The table below holds the formation energy and lattice parameter a of 6 crystals of space group C2/m that contain fluorine, obtained from PET-MAD-S 1.6+D3(BJ) calculations performed in UPET. Mean atomic masses follow from the composition and are not outputs of the calculations.

```
crystal      formation energy (eV/atom)  a (Å)  mean atomic mass (u)
Ti3Br4Cl2F6                     −2.6173   8.72                 43.21
Ti3Br2Cl4F6                     −2.6647   8.71                 37.28
BaSrCa4F12                      −4.2633   6.91                 34.07
Li4AgF5                         −2.7622   9.49                 23.06
Rb5KF6                          −2.9562   6.79                 48.37
RbK5F6                          −3.0020   6.54                 32.91
```

Among these crystals, the lattice parameter a of Li4AgF5 is largest, at 9.49 Å. That of RbK5F6 is smallest, at 6.54 Å. In most cases, the formation energy is higher where the lattice parameter a is larger. Compared with Rb5KF6, BaSrCa4F12 has a larger lattice parameter a, 6.91 Å against 6.79 Å, and nevertheless a lower formation energy, −4.2633 eV/atom against −2.9562 eV/atom.